## Table of minimum direct gap, electron affinity and ionisation energy for films with (11-20) faces

The table lists minimum direct gap, electron affinity and ionisation energy for 12 films with (11-20) faces, calculated with RPBE in GPAW. The crystal structures had been relaxed with PBEsol before these calculations.

| crystal | crystal structure | film | minimum direct gap (eV) | electron affinity (eV) | ionisation energy (eV) |
|---|---|---|---|---|---|
| CdZnS2(11-20) | P3m1 | 3.9 Å | 2.96 | 3.192 | 6.15 |
| ZnCdTe2(11-20) | R3m | 4.4 Å | 2.48 | 2.732 | 5.22 |
| GaAlN2(11-20) | P3m1 | 9.4 Å | 2.45 | 3.236 | 5.68 |
| MgZnSe2(11-20) | R3m | 6.1 Å | 2.42 | 3.307 | 5.72 |
| GaAlP2(11-20) | R3m | 3.9 Å | 2.25 | 3.652 | 5.76 |
| CdSe(11-20) | wurtzite | 10.8 Å | 1.56 | 4.111 | 5.67 |
| ScInN2(11-20) | – | 7 Å, Sc at the surface | 1.55 | 3.074 | 4.50 |
| AlGa2AsP2(11-20) | P3m1 | 7.8 Å | 1.53 | 3.948 | 5.20 |
| Hg2SeS(11-20) | P3m1 | 6.4 Å | 1.31 | 4.224 | 5.53 |
| GaInSbP(11-20) | R3m | 8.4 Å | 1.04 | 3.795 | 4.73 |
| TiSiC2(11-20) | P3m1 | 6.5 Å | 0.87 | 3.247 | 4.11 |
| In2SbP(11-20) | R3m | 6.6 Å | 0.61 | 4.257 | 4.63 |

- Where the electron affinity is larger, the minimum direct gap is usually smaller.
- Counterexample: CdSe(11-20), electron affinity 4.111 eV, minimum direct gap 1.56 eV, against TiSiC2(11-20), electron affinity 3.247 eV, minimum direct gap 0.87 eV. The electron affinity is larger for CdSe(11-20), the minimum direct gap larger.
- The electron affinity is largest for In2SbP(11-20) at 4.257 eV and smallest for ZnCdTe2(11-20) at 2.732 eV.